### Calculated densities of states near the Fermi level for crystals of space group P-6m2

This table reports calculated densities of states near the Fermi level for 9 crystals of space group P-6m2. The calculations used rev-vdW-DF2 in VASP. Geometries were taken from a prior relaxation with PBEsol. Mean atomic masses were determined from the formulas and are not computed results.

```
crystal,DOS within 0.2 eV of the Fermi level (states/eV per atom),mean atomic mass (u)
Rh9Mo,1.43,102
Fe2GeP,0.92,54
Cu3AsP,0.76,59
Cu3SbP,0.60,69
Cu3BiP,0.52,86
Li3Ga2Ag3,0.35,60
AlAu2BC2,0.26,76
Zn3Ga2Ag3,0.24,82
AlAg2BC2,0.24,46
```

The density of states near the Fermi level decreases monotonically along Cu3AsP 0.76 states/eV per atom, Cu3SbP 0.60 states/eV per atom, Cu3BiP 0.52 states/eV per atom, a series in which a single element is replaced by the next one down its group. No clear relation between mean atomic mass and density of states near the Fermi level is apparent in this table. A mean density of states near the Fermi level of 0.28 states/eV per atom is found for the 3 crystals that contain silver, against 0.75 states/eV per atom for the rest.